A table of lattice parameter b and formation energy for crystals of space group Ama2 that contain germanium

For 6 crystals of space group Ama2 that contain germanium, the lattice parameter b and formation energy were calculated with PET-MAD-S 1.6. The calculations were done in UPET. The table shows the results.

```
crystal	b (Å)	formation energy (eV/atom)
SiGe	11.1042	0.005
Cu2HgGeTe4	8.6723	-0.097
ZnCu2GeTe4	8.5447	-0.240
ZnBeGeSnP4	7.6634	-0.253
Ag2GePbS4	7.4459	-0.301
ZnCu2GeSe4	7.9338	-0.437
```

The columns for formation energy and lattice parameter b show a trend. The lattice parameter b mostly increases as the formation energy increases. Comparing ZnBeGeSnP4 and ZnCu2GeSe4 shows an exception. The formation energy is higher for ZnBeGeSnP4 (−0.253 eV/atom) than for ZnCu2GeSe4 (−0.437 eV/atom). The lattice parameter b, however, is smaller for ZnBeGeSnP4 (7.6634 Å) than for ZnCu2GeSe4 (7.9338 Å). Of all crystals in the table, SiGe has the largest lattice parameter b, at 11.1042 Å. Ag2GePbS4 has the smallest lattice parameter b, at 7.4459 Å.